Listed below are the distance to the site's neighbours and change in volume per atom of 9 point defects in crystals that contain hafnium. All values were calculated with PBEsol using VASP.

\begin{tabular}{lrrrr}
\hline
crystal & crystal structure & defect & mean distance to neighbours (Å) & change in volume (\%) \\
\hline
Mg2Hf3O8 & P6\_3mc & Cu-doped, cell of 26 atoms & 2.0451 & -0.291 \\
Zr2HfTiO8 & Cmmm & P-doped, cell of 24 atoms & 2.4653 & 5.671 \\
Hf4Nb2CN5 & P-3m1 & 5\% O & 2.2527 & 0.020 \\
Hf3TiN4 & Pm-3m & Nb-doped, cell of 32 atoms & 2.2772 & 0.446 \\
HfV2 & cubic Laves & Sc-doped, cell of 24 atoms & 3.1056 & 1.075 \\
Zr2HfN3 & P-3m1 & 8.33\% C & 2.2599 & 0.735 \\
ZrHfCN & R3m & 25\% O & 2.3413 & 0.071 \\
ZrHfC2 & R-3m & P-doped, cell of 28 atoms & 2.4630 & 2.940 \\
Zr3HfO8 & P-4m2 & 8.33\% Y & 2.2452 & 0.901 \\
\hline
\end{tabular}

A distance to the site's neighbours of 3.1056 Å is calculated for Sc-doped HfV2, the largest value in the table. The smallest, 2.0451 Å, belongs to Cu-doped Mg2Hf3O8. The distance to the site's neighbours mostly increases along with the change in volume per atom. This does not hold for Zr3HfO8 with 8.33% Y and ZrHfCN with 25% O. The change in volume per atom of Zr3HfO8 with 8.33% Y is larger, 0.901 % against 0.071 %, while its distance to the site's neighbours is smaller, 2.2452 Å against 2.3413 Å.